Here you will find calculated values of the defect formation energy and gap between filled and empty levels for 8 selenium vacancies. The calculations were done with r2SCAN+D3(BJ) in VASP.

| crystal | crystal structure | defect | defect formation energy (eV) | gap between filled and empty levels (eV) |
|---|---|---|---|---|
| As2Se3 | C2/m | Se vacancy (site 1 of 3), cell of 29 atoms | 1.191 | 0.92 |
| InSe | R3m | Se vacancy (site 1 of 2), cell of 27 atoms | 2.616 | 0.86 |
| Ga8Se5S3 | P3m1 | Se vacancy (site 4 of 5), cell of 47 atoms | 3.005 | 0.79 |
| Se | P3_221 | Se vacancy, cell of 26 atoms | 1.429 | 0.33 |
| Bi4Te3Se3 | R3m | Se vacancy (site 1 of 3), cell of 29 atoms | 2.350 | 0.14 |
| Mo4Te2Se3S3 | Pm | Se vacancy (site 2 of 3), cell of 23 atoms | 3.215 | 0.12 |
| Hf4TiSe10 | P-3m1 | Se vacancy (site 4 of 5), cell of 59 atoms | 2.747 | 0.00 |
| Zr2TiSe4S2 | P3m1 | Se vacancy (site 4 of 4), cell of 35 atoms | 3.704 | 0.00 |

The gap between filled and empty levels and the defect formation energy tend to run in opposite directions here: a larger gap between filled and empty levels usually comes with a lower defect formation energy. The Se vacancy in InSe and the Se vacancy in Se go against this tendency. The gap between filled and empty levels of the Se vacancy in InSe (0.86 eV) is larger than that of the Se vacancy in Se (0.33 eV), yet its defect formation energy (2.616 eV) is higher than the defect formation energy of the Se vacancy in Se (1.429 eV). Averaged over the 3 crystals that contain sulfur, the defect formation energy is 3.308 eV. For the remaining crystals the mean is 2.067 eV. The highest defect formation energy in the table belongs to the Se vacancy in Zr2TiSe4S2, at 3.704 eV. The lowest belongs to the Se vacancy in As2Se3, at 1.191 eV.

Each defect here is neutral, and its energy is taken relative to the pure elements, with which atoms are exchanged.